# Crystals that contain tin compared by volume per atom, formation energy and maximum atomic spin moment

For 8 crystals that contain tin, the volume per atom, formation energy and maximum atomic spin moment given here were computed with PBE+U, using VASP. No calculation lies behind the mean atomic mass, which is determined by the composition given in the formula.

| crystal | structure | volume per atom (Å³) | mean atomic mass (u) | formation energy (eV/atom) | max. spin moment of an atom (μB) |
|---|---|---|---|---|---|
| Na10GdSn12 | I-43m | 31.3 | 78.77 | -0.27 | 6.95 |
| Gd3CuSnS7 | P6_3 | 22.1 | 73.20 | -1.70 | 6.86 |
| SrMnSn2O7 | Ama2 | 16.2 | 44.72 | -2.10 | 3.23 |
| Cs2MnSn3O9 | P6_3/mmc | 15.8 | 54.73 | -1.90 | 3.15 |
| CoAgSn2O6 | C222 | 20.2 | 50.02 | -1.35 | 3.00 |
| Cs2Ni3SnF12 | R-3m | 16.8 | 43.81 | -2.67 | 1.84 |
| NaNiSnF6 | P321 | 13.6 | 34.93 | -2.57 | 1.82 |
| ZnNiSnO4 | Imma | 11.8 | 43.83 | -1.79 | 1.78 |

Sorting the table by mean atomic mass shows the maximum atomic spin moment changing in the same direction in most cases, if not in all. Compare Cs2MnSn3O9 with SrMnSn2O7. The former has the higher mean atomic mass, 54.73 u against 44.72 u, but its maximum atomic spin moment is smaller, 3.15 μB against 3.23 μB.